For 14 crystals of four elements, density and elastic constant C12 were calculated with PBEsol using the unnamed code. The results are given below.

```
crystal,density (g/cm³),C12 (GPa)
HfTi2N2O (I4mm),8.62,236.69
TiNbRuMo (F-43m),9.21,138.67
CuAuPd2Sn (P3m1),11.24,127.81
Zr2TaSiC4 (P3m1),6.50,115.49
CeYCo6B4 (P6/mmm),8.17,105.65
Cs2TaNbO6 (P4/mmm),7.68,96.17
Mg6TeSeO12 (R-3),4.21,87.41
MgTi4InC2 (P-6m2),4.93,75.35
MgZn3C4N8 (R-3m),3.74,64.57
Y4GaAgHg2 (R-3m),8.19,54.38
Al6GaBAs8 (P3m1),4.03,51.88
MgCdPb2P4 (I-4),5.32,45.80
Zn2Cd2TeS3 (R3m),5.04,42.84
Na2LiCuTe2 (P-6m2),4.35,32.12
```

In general, where the elastic constant C12 is higher, the density is higher too. Compare Mg6TeSeO12 (elastic constant C12 87.41 GPa, density 4.21 g/cm³) with MgCdPb2P4 (elastic constant C12 45.80 GPa, density 5.32 g/cm³). Here the crystal with the higher elastic constant C12 has the lower density. The highest density in the table belongs to CuAuPd2Sn (11.24 g/cm³), the lowest to MgZn3C4N8 (3.74 g/cm³).